### Crystals that contain strontium: calculated effective electron mass and band gap

We calculated the effective electron mass and band gap of 6 crystals that contain strontium with PBE+D3, using VASP 6.6.1, and the results are collected in the table. The mean atomic mass in the table is taken from the formula rather than from the calculations. The band gaps here come from PBE+D3, which usually gives values smaller than measurement.

```
crystal   structure  mean atomic mass (u)  electron mass (mₑ)  band gap (eV)
SrSnO3         Pnma                    51               0.404           1.85
SrLaGaO4       I4mm                    51               0.696           3.35
SrS       rock salt                    60               0.415           2.46
Sr2ZnP2        Ibam                    61               0.571           0.75
Sr2CdP2        Ibam                    70               0.934           1.01
Sr2HgP2        Ibam                    88               0.726           0.45
```

The largest effective electron mass in the table belongs to Sr2CdP2, at 0.934 mₑ, and the smallest to SrSnO3, at 0.404 mₑ. The mean atomic mass and the effective electron mass tend to move together. A higher mean atomic mass usually comes with a larger effective electron mass, but not in every case. One exception is SrS compared with SrLaGaO4. Although the mean atomic mass of SrS is higher, at 60 u against 51 u, its effective electron mass of 0.415 mₑ is smaller than the 0.696 mₑ of SrLaGaO4.